### Computed volume per atom, formation energy and density of states near the Fermi level for crystals of space group Pm-3n that contain tungsten

Calculations with PBEsol in VASP supply the volume per atom, formation energy and density of states near the Fermi level of 8 crystals of space group Pm-3n that contain tungsten, which the following table sets side by side.

```
crystal,volume per atom (Å³),formation energy (eV/atom),DOS within 0.2 eV of the Fermi level (states/eV per atom)
GaW3,15.18,0.0280,0.4
AlW3,15.23,-0.0715,0.4
RuW3,15.28,0.0918,1.0
TcW3,15.47,0.0579,0.9
PtW3,15.53,-0.0029,0.9
ReW3,15.60,0.0336,0.8
W3Mo,15.88,0.1074,0.3
TaW3,16.46,0.1196,0.7
```

TaW3 has the largest volume per atom in the table, 16.46 Å³, while GaW3 has the smallest, 15.18 Å³. Where the formation energy is higher, the volume per atom tends to be larger too. The trend does not hold for RuW3 and PtW3. The formation energy of RuW3 (0.0918 eV/atom) exceeds that of PtW3 (-0.0029 eV/atom), while the volume per atom of RuW3 (15.28 Å³) is smaller than the 15.53 Å³ of PtW3.